This table gives surface energy, mean nearest-neighbour distance, density of states near the Fermi level and work function for 21 films with (100) faces. The values are not measured. They were calculated with PBEsol, using the unnamed code.

| crystal | crystal structure | film | surface energy (J/m²) | mean nearest-neighbour distance (Å) | DOS within 0.2 eV of the Fermi level (states/eV per atom) | work function (eV) |
|---|---|---|---|---|---|---|
| TiWO4(100) | Pmma | 3.9 Å | 0.72 | 1.85 | 0.195 | 4.48 |
| AlBP2(100) | C2/m | 11.8 Å | 0.80 | 2.00 | 0.229 | 5.27 |
| Si2GeSnC2(100) | I-4m2 | 6.9 Å | 1.33 | 2.01 | 0.225 | 4.61 |
| LaNiBP(100) | P4/nmm | 6.0 Å | 1.36 | 2.13 | 0.577 | 3.57 |
| Ni4BiAs3(100) | Imm2 | 9.2 Å | 0.98 | 2.34 | 0.461 | 4.71 |
| VNi2(100) | Immm | 3.7 Å | 2.96 | 2.34 | 1.537 | 4.62 |
| CoGe(100) | C2/m | 17.1 Å | 2.00 | 2.35 | 0.667 | 4.56 |
| CrNi3(100) | I4/mmm | 3.5 Å | 2.85 | 2.37 | 1.436 | 4.92 |
| ThCoSi3(100) | I4mm | 12.4 Å | 1.59 | 2.39 | 0.412 | 3.99 |
| Mn2Fe2Co(100) | C2/m | 5.7 Å | 3.33 | 2.39 | 1.372 | 4.17 |
| PtSi(100) | Pnma | 13.9 Å | 1.74 | 2.39 | 0.297 | 5.06 |
| FeNi3(100) | I4/mmm | 7.0 Å | 2.73 | 2.41 | 1.103 | 4.84 |
| Ti2InNi2(100) | P4_2/mnm | 3.4 Å | 2.13 | 2.41 | 1.279 | 3.99 |
| Fe2Ni(100) | C2/m | 18.4 Å | 2.45 | 2.44 | 0.955 | 5.03 |
| Ni4Mo(100) | I4/m | 11.3 Å | 3.18 | 2.44 | 0.966 | 4.86 |
| Ni2Cu5(100) | C2/m | 12.3 Å | 2.10 | 2.45 | 0.616 | 4.70 |
| TiTaSi4(100) | Amm2 | 7.1 Å | 2.02 | 2.47 | 0.465 | 4.71 |
| VIr3(100) | I4/mmm | 9.5 Å | 3.48 | 2.58 | 1.048 | 5.07 |
| IrRu(100) | C2/m | 8.8 Å | 2.83 | 2.63 | 1.212 | 5.46 |
| Nb8Au(100) | I4/mmm | 9.7 Å | 3.04 | 2.73 | 1.226 | 3.91 |
| InSb(100) | I-4m2 | 5.8 Å | 0.25 | 3.04 | 0.379 | 4.44 |

In general, the surface energy is higher where the density of states near the Fermi level is higher, although there are exceptions. The tendency does not hold for CrNi3(100) and VIr3(100). For CrNi3(100), the density of states near the Fermi level is 1.436 states/eV per atom and the surface energy is 2.85 J/m². For VIr3(100), they are 1.048 states/eV per atom and 3.48 J/m². So CrNi3(100) has the higher density of states near the Fermi level but the lower surface energy.